For this exercise we take 10 crystals that contain sulfur and tabulate their elastic constant C11 and elastic constant C44, values that were calculated with PBEsol using the unnamed code.

| crystal | C11 (GPa) | C44 (GPa) |
|---|---|---|
| Zn6Se5S (R3) | 107.7 | 24.25 |
| CdPbSeS (P4/mmm) | 93.8 | 19.99 |
| TiSF2 (P4/mmm) | 245.0 | 34.74 |
| CdS (rock salt) | 143.0 | 34.32 |
| Mg4CdSe2S3 (R3m) | 78.3 | 14.64 |
| Hg3TeS2 (P3m1) | 73.8 | 11.24 |
| Sn2Pb2TeSe2S (P4/mmm) | 88.5 | 15.38 |
| LiTaCu2S4 (P-42m) | 92.4 | 5.80 |
| Ge3TeSeS (P3m1) | 115.2 | 33.96 |
| CaGe3Se2S2 (P4/mmm) | 166.0 | 26.30 |

The elastic constant C11 is highest for TiSF2, at 245.0 GPa, and lowest for Hg3TeS2, at 73.8 GPa. As a rule, though not without exceptions, a higher elastic constant C44 goes together with a higher elastic constant C11 in this table. One exception is Mg4CdSe2S3 compared with LiTaCu2S4. Its elastic constant C44 of 14.64 GPa exceeds the 5.80 GPa of LiTaCu2S4, while its elastic constant C11 of 78.3 GPa is lower than the 92.4 GPa of LiTaCu2S4.